Single layers: mean nearest-neighbour distance and electron affinity

This table gives calculated values of the mean nearest-neighbour distance and electron affinity for 11 single layers, with every calculation done in GPAW 26.7.0 at the PBE+D3(BJ) level.

```
crystal    mean nearest-neighbour distance (Å)  electron affinity (eV)
HfCdCl6                                 2.4919                   4.261
HfSn3Se8                                2.7058                   5.743
BiIO                                    2.6927                   4.674
HfSn2SeS5                               2.5807                   5.531
ZrMo2O8                                 1.7819                   5.543
SbAsTe2Se                               2.8744                   4.085
Hf3TiS8                                 2.4960                   5.570
Bi4Te5Se                                3.0274                   4.428
WMoTe2Se2                               2.6115                   3.572
YIO                                     2.6114                   2.705
Y2Te2Se                                 2.9617                   4.880
```

The electron affinity ranges from 2.705 eV for YIO, which has the smallest electron affinity, up to 5.743 eV for HfSn3Se8, which has the largest electron affinity. The mean nearest-neighbour distance does not follow the electron affinity in any obvious pattern across this set of crystals. A useful comparison is between HfSn2SeS5 and ZrMo2O8: their electron affinity is very similar at 5.531 eV and 5.543 eV, while their mean nearest-neighbour distance is clearly different at 2.5807 Å and 1.7819 Å.